**Listing of shear modulus, formation energy and longitudinal speed of sound for crystals that contain carbon**

The table lists shear modulus, formation energy and longitudinal speed of sound for 14 crystals that contain carbon, calculated with PET-MAD-S 1.6 in UPET.

| crystal | structure | shear modulus (GPa) | formation energy (eV/atom) | longitudinal speed of sound (km/s) |
|---|---|---|---|---|
| ZrHfCN | P4/mmm | 160 | −1.5678 | 6.532 |
| TiTa2CN2 | P-6m2 | 167 | −1.1598 | 6.372 |
| HfTiC2 | Pmmn | 176 | −1.0627 | 7.089 |
| Zr3Nb2C5 | I4/mmm | 167 | −0.9016 | 8.052 |
| TiTaNbC3 | I4mm | 172 | −0.8604 | 7.214 |
| Hf3TiAl2C2 | P-6m2 | 113 | −0.7861 | 5.706 |
| HfTa2MoC4 | R3m | 149 | −0.6468 | 5.979 |
| Ti8SeC2S | C222 | 52 | −0.5873 | 6.425 |
| Ta2AlC | R-3m | 103 | −0.5656 | 5.034 |
| Be2C | antifluorite | 222 | −0.3179 | 13.857 |
| TaRuWC | P-6m2 | 120 | −0.2411 | 5.413 |
| MgBe7C4 | P-43m | 136 | −0.1004 | 11.891 |
| Mg3GaC | Pm-3m | 38 | 0.0920 | 6.313 |
| SiC | NiAs type | 191 | 0.5450 | 11.258 |

The table shows no consistent connection between shear modulus and formation energy. Of the crystals listed, 4 contain hafnium. Their mean formation energy is −1.0158 eV/atom, that of the others −0.4097 eV/atom.